Calculations with PBEsol in GPAW 26.7.0 were carried out for 6 point defects in crystals that contain oxygen. The table gives the resulting outward shift of the neighbours and maximum gap near the Fermi level.

| crystal | crystal structure | defect | mean outward shift of neighbours (Å) | max. gap near the Fermi level (eV) |
|---|---|---|---|---|
| CdSnO3 | R32 | Sn vacancy, cell of 29 atoms | 0.2 | 0.523 |
| Hf2SiGeO8 | I-4 | Ge-on-Hf antisite (site 1 of 2), cell of 24 atoms | 0.0 | 2.075 |
| ZnSiO3 | Imm2 | O vacancy (site 3 of 4), cell of 29 atoms | −0.1 | 2.131 |
| CaSeO4 | I4_1/a | O vacancy, cell of 23 atoms | −0.1 | 2.944 |
| WMoO6 | P4mm | Mo vacancy, cell of 31 atoms | −0.1 | 0.609 |
| SiO2 | I-42d | O vacancy, cell of 23 atoms | −0.3 | 5.459 |

The O vacancy in SiO2 shows the largest maximum gap near the Fermi level, 5.459 eV, whereas the Sn vacancy in CdSnO3 shows the smallest, 0.523 eV. A larger outward shift of the neighbours generally goes together with a smaller maximum gap near the Fermi level in this table. The tendency does not hold for the Ge-on-Hf antisite in Hf2SiGeO8 and the Mo vacancy in WMoO6. Although the outward shift of the neighbours of the Ge-on-Hf antisite in Hf2SiGeO8 is larger (0.0 Å, compared with −0.1 Å), its maximum gap near the Fermi level of 2.075 eV is larger than the 0.609 eV of the Mo vacancy in WMoO6. Of the crystals in the table, 3 contain silicon. Their mean maximum gap near the Fermi level is 3.222 eV, while that of the other crystals is 1.359 eV.